# Elastic constant C12, Debye temperature, elastic constant C44 and lattice parameter a of crystals with the Heusler structure

Here are calculated values for 14 crystals with the Heusler structure, covering elastic constant C12, Debye temperature, elastic constant C44 and lattice parameter a, obtained with PET-OMat-S using UPET 0.3.1.

| crystal | C12 (GPa) | elastic Debye temperature (K) | C44 (GPa) | a (Å) |
|---|---|---|---|---|
| Al2RhOs | 134.3 | 469 | 123.55 | 6.02 |
| Ta2OsMo | 152.2 | 359 | 105.39 | 6.41 |
| TiBeCo2 | 116.7 | 584 | 101.47 | 5.58 |
| ScTaRu2 | 100.4 | 404 | 83.77 | 6.36 |
| Ta2VOs | 166.6 | 324 | 83.23 | 6.34 |
| ScInCu2 | 80.0 | 330 | 71.27 | 6.41 |
| LiIn2Pd | 60.4 | 227 | 46.76 | 6.62 |
| Hf2TiMo | 110.1 | 178 | 33.95 | 6.72 |
| Eu2AlHg | 26.7 | 175 | 30.01 | 7.71 |
| Ac2ZnPb | 31.4 | 121 | 17.06 | 8.12 |
| KNa2Sb | 12.8 | 209 | 14.27 | 7.81 |
| KNa2P | 14.9 | 277 | 12.36 | 7.27 |
| KNa2As | 13.6 | 231 | 12.31 | 7.45 |
| KNa2Bi | 11.5 | 163 | 12.31 | 7.98 |

There is a general tendency for the Debye temperature to be lower where the lattice parameter a is larger, with some exceptions. The trend breaks for Ta2OsMo relative to Ta2VOs, where a larger lattice parameter a (6.41 Å rather than 6.34 Å) comes with a Debye temperature that is higher, namely 359 K rather than 324 K. In the sequence KNa2P 277 K, KNa2As 231 K, KNa2Sb 209 K, KNa2Bi 163 K, each step down the group gives a smaller value of the Debye temperature.